Density, volume per atom and density of states near the Fermi level for a set of crystals that contain nitrogen

The following table gathers 12 crystals that contain nitrogen, together with their density, volume per atom and density of states near the Fermi level as calculated at the PBE level in CP2K. The mean atomic mass in the table is not a result of the calculations, since it follows directly from the chemical formula.

<table>
<tr><th>crystal</th><th>structure</th><th>density (g/cm³)</th><th>volume per atom (Å³)</th><th>mean atomic mass (u)</th><th>DOS within 0.2 eV of the Fermi level (states/eV per atom)</th></tr>
<tr><td>Mn3NiN</td><td>Pm-3m</td><td>7.8</td><td>10.11</td><td>47.5</td><td>1.3</td></tr>
<tr><td>W4MoN5</td><td>P-6m2</td><td>14.6</td><td>10.28</td><td>90.1</td><td>0.5</td></tr>
<tr><td>VInAsN</td><td>P3m1</td><td>5.7</td><td>18.69</td><td>63.7</td><td>0.5</td></tr>
<tr><td>HfTi3N4</td><td>Pm-3m</td><td>7.7</td><td>10.17</td><td>47.3</td><td>0.4</td></tr>
<tr><td>CrW3C2N2</td><td>Fmm2</td><td>13.8</td><td>9.85</td><td>81.9</td><td>0.4</td></tr>
<tr><td>Zr4Al2CN</td><td>P-3m1</td><td>5.5</td><td>16.93</td><td>55.6</td><td>0.4</td></tr>
<tr><td>Zr2NbCN2</td><td>P3m1</td><td>7.3</td><td>11.88</td><td>52.6</td><td>0.3</td></tr>
<tr><td>ZrHf3CN3</td><td>Pmm2</td><td>11.8</td><td>11.99</td><td>85.1</td><td>0.3</td></tr>
<tr><td>ZrHfCN</td><td>P4/mmm</td><td>9.9</td><td>12.38</td><td>73.9</td><td>0.2</td></tr>
<tr><td>AlIn3P2N2</td><td>P3m1</td><td>4.9</td><td>19.67</td><td>57.7</td><td>0.1</td></tr>
<tr><td>Ga3InAs2N2</td><td>Pm</td><td>5.6</td><td>18.69</td><td>62.7</td><td>0.1</td></tr>
<tr><td>AlGaPN</td><td>Pm</td><td>3.7</td><td>15.77</td><td>35.4</td><td>0.1</td></tr>
</table>

There is a general tendency in the table for the volume per atom to decrease as the density increases. You can see an exception in ZrHf3CN3 and HfTi3N4: ZrHf3CN3 has the higher density of the two, 11.8 g/cm³ compared with 7.7 g/cm³, and still its volume per atom (11.99 Å³) is larger than that of HfTi3N4 (10.17 Å³).

Although ZrHf3CN3 has the larger volume per atom, it is the denser of the two, because its atoms are heavier on average: 85.1 u against 47.3 u for HfTi3N4. Since density is the mean atomic mass divided by the volume per atom, this difference in mass accounts for the result. Likewise, the volume per atom of VInAsN, 18.69 Å³, is larger than that of AlGaPN, 15.77 Å³, even though the density of VInAsN is higher (5.7 g/cm³ versus 3.7 g/cm³). Why is VInAsN denser than AlGaPN despite its larger volume per atom? Its atoms weigh 63.7 u on average, whereas those of AlGaPN weigh 35.4 u, and since density equals mean atomic mass over volume per atom, that is what decides the comparison. For the 3 crystals in the table that contain indium, the volume per atom averages 19.02 Å³. The other crystals have a mean volume per atom of 12.15 Å³. Of all the crystals here, AlIn3P2N2 has the largest volume per atom (19.67 Å³), while CrW3C2N2 has the smallest (9.85 Å³).